## Young's modulus, elastic constant C13 and elastic constant C33 for a set of crystals that contain tin

For this exercise I calculated the Young's modulus, elastic constant C13 and elastic constant C33 of 11 crystals that contain tin with PBEsol, running the unnamed code, and collected the results in the table below. Only the mean atomic mass is not a calculated result here. The formula determines it.

| crystal | Young's modulus (GPa) | C13 (GPa) | C33 (GPa) | mean atomic mass (u) |
|---|---|---|---|---|
| InCuSn2 (P4/mmm) | 19 | 59.2 | 63.48 | 103.95 |
| CdCu3SiSnO8 (R3m) | 88 | 115.1 | 172.45 | 41.27 |
| Si7SnC8 (P3m1) | 386 | 60.3 | 513.33 | 25.71 |
| GeSnSeS (R3m) | 75 | 33.9 | 58.23 | 75.59 |
| Sn2TeSe (R-3m) | 78 | 39.0 | 72.58 | 111.00 |
| CaCoNiSn2 (I-4m2) | 58 | 72.2 | 128.01 | 79.02 |
| Cu2GeSnO6 (R3) | 167 | 135.1 | 268.81 | 41.44 |
| NiAgSn (I4/mmm) | 107 | 95.5 | 185.18 | 95.09 |
| Ti3SnPb2O9 (P-3m1) | 247 | 125.4 | 320.44 | 54.71 |
| Sn2SeS (P4/mmm) | 81 | 12.8 | 148.32 | 87.11 |
| AuRhSn2 (P-3m1) | 104 | 83.7 | 241.60 | 134.32 |

The highest Young's modulus in the table belongs to Si7SnC8 (386 GPa), the lowest to InCuSn2 (19 GPa). As a rule, where the Young's modulus is higher, the elastic constant C33 is higher too. There are exceptions, such as GeSnSeS and InCuSn2: GeSnSeS has the higher Young's modulus (75 GPa against 19 GPa), yet its elastic constant C33 is lower (58.23 GPa against 63.48 GPa).